**Films that contain thallium: surface energy, minimum direct gap and ionisation energy**

Calculated surface energy, minimum direct gap and ionisation energy of 21 films that contain thallium. Method PBE, program VASP.

```
crystal            crystal structure    film  surface energy (J/m²)  minimum direct gap (eV)  ionisation energy (eV)
RbTlSnF6(11-20)                 P3m1   9.3 Å                    0.2                     4.87                   7.864
CsTlBrCl(110)                   P4mm   6.9 Å                    0.1                     3.65                   5.221
TlCl(001)                  rock salt   6.5 Å                    0.0                     3.43                   5.651
CsTlICl(110)                    P4mm   7.0 Å                    0.1                     3.34                   5.024
TlI(001)                   rock salt   3.6 Å                    0.1                     2.71                   5.312
ScTlS2(11-20)               P6_3/mmc   3.8 Å                    0.3                     2.60                   5.795
KTlI2(110)                    P4/mmm   9.2 Å                    0.1                     2.57                   5.178
Tl2SnCl6(111)                  Fm-3m  17.8 Å                    0.0                     2.56                   7.336
TlBiS2(11-20)                   R-3m   4.2 Å                    0.2                     2.12                   4.982
Tl6TeO6(0001)                    R-3   7.5 Å                    0.1                     1.82                   5.496
TlBiSe2(11-20)                  R-3m   8.6 Å                    0.2                     1.39                   4.700
AlGaTlP3(010)                   Imm2   4.0 Å                    0.5                     1.37                   5.278
Tl2CdSnTe4(100)                I-42m   8.7 Å                    0.1                     1.13                   5.411
TlAgSe(010)                     Pnma   4.7 Å                    0.2                     0.97                   3.885
AlTlAsP(010)                      Pm   6.2 Å                    0.5                     0.96                   5.117
TiTl2As2S6(10-10)                P-3   5.7 Å                    0.2                     0.95                   4.873
TlSe(101)                     I4/mcm   5.4 Å                    0.1                     0.86                   5.389
Tl2Ag2AsCl(100)               Pmn2_1   9.2 Å                    0.2                     0.66                   4.257
VTlC2(11-20)                     R3m   3.5 Å                    1.2                     0.41                   4.062
TlAs(110)                zinc blende   6.7 Å                    0.3                     0.35                   4.673
TlMo3Te3(0001)                P6_3/m   9.2 Å                    0.7                     0.19                   4.462
```

RbTlSnF6(11-20) tops the table in ionisation energy with 7.864 eV, and TlAgSe(010) comes last with 3.885 eV. Mostly, a crystal with a higher ionisation energy also has a larger minimum direct gap. For Tl2CdSnTe4(100) the ionisation energy is higher than for CsTlICl(110) (5.411 eV, 5.024 eV), but the minimum direct gap is smaller (1.13 eV, 3.34 eV).